**Computed gap between filled and empty levels, distance to the site's neighbours and change in volume per atom of tellurium-doped crystals that contain sulfur**

Here we list gap between filled and empty levels, distance to the site's neighbours and change in volume per atom for 6 tellurium-doped crystals that contain sulfur. The calculations used r2SCAN and were run in the unnamed code.

```
crystal	crystal structure	defect	gap between filled and empty levels (eV)	mean distance to neighbours (Å)	change in volume (%)
In4CdSb4S	R3m	Te-doped, cell of 30 atoms	0.0	2.93	0.92
CuInS2	I-42d	Te-doped, cell of 32 atoms	0.0	2.75	1.28
ZnAg2SnS4	I-42m	Te-doped, cell of 32 atoms	0.3	2.74	2.03
MgCdSeS	Pmm2	Te-doped, cell of 32 atoms	2.0	2.76	1.46
GeS2	I-42d	Te-doped, cell of 48 atoms	2.3	2.54	1.74
Mg2ZnCd2S5	Imm2	Te-doped, cell of 30 atoms	2.3	2.74	2.52
```

Sorting by gap between filled and empty levels roughly sorts by change in volume per atom too. Crystals with a larger gap between filled and empty levels mostly have a larger change in volume per atom. One exception is Te-doped MgCdSeS. It has a larger gap between filled and empty levels than Te-doped ZnAg2SnS4 (2.0 eV against 0.3 eV), but its change in volume per atom is smaller (1.46 % against 2.03 %).